## Outward shift of the neighbours, defect formation energy and maximum shift of a host atom of platinum vacancies, calculated values

The following table reports calculated outward shift of the neighbours, defect formation energy and maximum shift of a host atom for 12 platinum vacancies. The calculations were made with PBEsol, and VASP was used throughout.

```
crystal,crystal structure,defect,mean outward shift of neighbours (Å),defect formation energy (eV),max. shift of a host atom (Å)
NaPt2Se3,P6_3mc,"Pt vacancy (4-fold site), cell of 23 atoms",0.15,1.73,1.03
PtS,P4_2/mmc,"Pt vacancy, −1% biaxial strain in the (001) plane, cell of 31 atoms",-0.03,1.95,0.18
Pt6WMo2,C2/m,"Pt vacancy (next to 5 Mo and 7 Pt), cell of 26 atoms",-0.03,2.56,0.09
PdPt,P4/mmm,"Pt vacancy, −0.5% biaxial strain in the (001) plane, cell of 31 atoms",-0.04,1.46,0.06
AlPt3,I4/mcm,"Pt vacancy (site 1 of 2), cell of 31 atoms",-0.05,2.05,0.06
AlPtMo6,Pm-3,"Pt vacancy, cell of 31 atoms",-0.05,4.42,0.05
In2Pt,antifluorite,"Pt vacancy, cell of 23 atoms",-0.06,0.52,0.06
Al2NiCuPt,P3m1,"Pt vacancy, cell of 29 atoms",-0.08,2.51,0.31
Al2PtRh,P4/mmm,"Pt vacancy, −2.25% biaxial strain in the (001) plane, cell of 31 atoms",-0.08,1.08,0.08
LiCdPtSn,F-43m,"Pt vacancy, cell of 31 atoms",-0.08,1.76,0.14
Fe6CoPt,P4/mmm,"Pt vacancy, cell of 31 atoms",-0.15,2.31,0.15
Zr2TiPtSi4,Pm,"Pt vacancy, cell of 31 atoms",-0.17,1.97,1.76
```

Within this set of crystals, the defect formation energy shows no evident dependence on the maximum shift of a host atom. At the upper end of the range in defect formation energy stands the Pt vacancy in AlPtMo6, with 4.42 eV. At the lower end stands the Pt vacancy in In2Pt, with 0.52 eV.